For 14 crystals that contain germanium, the table gives the formation energy and volume per atom as calculated with AM05 in VASP.

```
crystal      structure  formation energy (eV/atom)  volume per atom (Å³)
Ti3Co3Si2Ge      P-62m                      -0.798                 12.81
Pd4Si3Ge        Cmc2_1                      -0.607                 14.78
Pd2Ge            P-62m                      -0.598                 14.66
Ni4Si3Ge        Cmc2_1                      -0.551                 12.06
MnPdGe           P-62m                      -0.310                 14.20
Ge3SnS4           C2/m                      -0.238                 20.32
Ge2SeS          P4/mmm                      -0.183                 20.36
GeSnTe2         P4/mmm                      -0.153                 28.62
Ge3SnTe4          C2/m                      -0.126                 27.16
Ge4Te2SeS           Pm                      -0.123                 24.22
SiGe3             P3m1                       0.024                 22.29
SiGe4Sn3         P-43m                       0.054                 26.86
GeTe2         P4_12_12                       0.058                 33.25
Os4GeSn3            R3                       0.332                 16.48
```

In the table, Os4GeSn3 has the highest formation energy, at 0.332 eV/atom, and Ti3Co3Si2Ge has the lowest formation energy, at -0.798 eV/atom. A larger volume per atom generally goes with a higher formation energy.

GeSnTe2 and Os4GeSn3 run against this tendency. GeSnTe2 has the larger volume per atom, 28.62 Å³ against 16.48 Å³, but its formation energy, -0.153 eV/atom, is lower than the 0.332 eV/atom of Os4GeSn3. Of the crystals in the table, 3 contain palladium. Their mean formation energy is -0.505 eV/atom, against -0.155 eV/atom for the remaining ones.